Here we collect 16 crystals that contain titanium and their mean nearest-neighbour distance and Fermi velocity. Every value was calculated with PBE, using the unnamed code.

```
crystal            mean nearest-neighbour distance (Å)  mean Fermi velocity (×10⁵ m/s)
TiWN2 (R-3m)                                     2.131                             6.0
Ti2CN (P4/mmm)                                   2.143                             5.9
TiAl2 (I4/mmm)                                   2.806                             5.2
TiAlIr2 (P4/mmm)                                 2.678                             5.0
TiAs (rock salt)                                 2.595                             4.3
TiPdPt2 (P4mm)                                   2.742                             4.0
TiWSiC (R3m)                                     2.252                             3.8
Ti2SiGe (Pmmm)                                   2.637                             3.6
TiTa (Cmmm)                                      2.843                             3.4
Li2TiAl (Heusler)                                2.683                             3.3
TiNi (P4/mmm)                                    2.626                             3.2
TiMnBiAs (P3m1)                                  2.633                             3.2
Ti2NiRu (P4/mmm)                                 2.633                             2.9
Ti2MnCo (P4/mmm)                                 2.563                             2.8
ZrTi2 (I4/mmm)                                   2.900                             2.6
TiCu (NiAs type)                                 2.478                             1.6
```

For these crystals, knowing the mean nearest-neighbour distance tells you little about the Fermi velocity. Of all crystals in the table, ZrTi2 has the largest mean nearest-neighbour distance (2.900 Å) and TiWN2 the smallest mean nearest-neighbour distance (2.131 Å).